## Computed formation energies for crystals of space group P3m1

For 14 crystals of space group P3m1, the formation energies were calculated with rVV10, using the unnamed code, and are collected in the table. Unlike the other columns, the mean atomic mass follows from the formula alone.

\begin{tabular}{lrr}
\hline
crystal & mean atomic mass (u) & formation energy (eV/atom) \\
\hline
ReMo3TeS7 & 69 & -0.7302 \\
AlGaSbAs & 73 & -0.2190 \\
ReSnSeS3 & 80 & -0.2473 \\
HfSiSnC & 84 & 0.3875 \\
PtSeO & 97 & -0.3778 \\
Sc2GaInGe4Te10 & 102 & -0.4112 \\
GaInGe2Te5 & 108 & -0.1435 \\
ZnPbSe2 & 108 & -0.4561 \\
WTeS & 114 & -0.1772 \\
HfSnTe2Se2 & 118 & -0.5748 \\
Hf3Te2Se4 & 123 & -1.0978 \\
HfWTe2Se2 & 129 & -0.4479 \\
Re2W2Te7Se & 143 & 0.1232 \\
Pt2Re2Te7Se & 145 & 0.0902 \\
\hline
\end{tabular}

Of the listed crystals, HfSiSnC has the highest formation energy, at 0.3875 eV/atom, and Hf3Te2Se4 the lowest, at −1.0978 eV/atom. The formation energy and the mean atomic mass do not appear to be related in any clear way here.